## Density and bulk modulus across crystals of space group P4/mmm

We calculate the density and bulk modulus of 12 crystals of space group P4/mmm with LDA, running SIESTA, and collect the results in this table. The calculations do not produce the mean atomic mass. We compute it from the formula.

```
crystal    density (g/cm³)  bulk modulus (GPa)  mean atomic mass (u)
Al2NiRh              7.356               208.9                  53.9
CaCuSe2              5.027                60.4                  65.4
Sr2AsF               4.526                53.0                  67.3
FeNi                 9.214               246.3                  57.3
Cd2SO                7.179               116.0                  68.2
CoIr                17.573               350.3                 125.6
Ba2ZrSnO6            6.834               166.6                  58.1
GaInAs2              6.728                77.2                  83.6
AlInAs2              5.920                80.8                  72.9
ZrHfN2              10.844               292.7                  74.4
GaAlAs2              5.586                85.6                  61.6
ZrTiN2               6.568               287.5                  41.8
```

The data show a tendency for the density to follow the bulk modulus, so crystals with a higher bulk modulus mostly show a higher density. The tendency does not hold for ZrTiN2 and Cd2SO. Although ZrTiN2 has a higher bulk modulus (287.5 GPa, against 116.0 GPa for Cd2SO), its density of 6.568 g/cm³ is lower than the 7.179 g/cm³ of Cd2SO. One more exception comes from GaAlAs2 and GaInAs2. Although GaAlAs2 has the higher bulk modulus, 85.6 GPa compared with 77.2 GPa, its density of 5.586 g/cm³ is lower than the 6.728 g/cm³ of GaInAs2.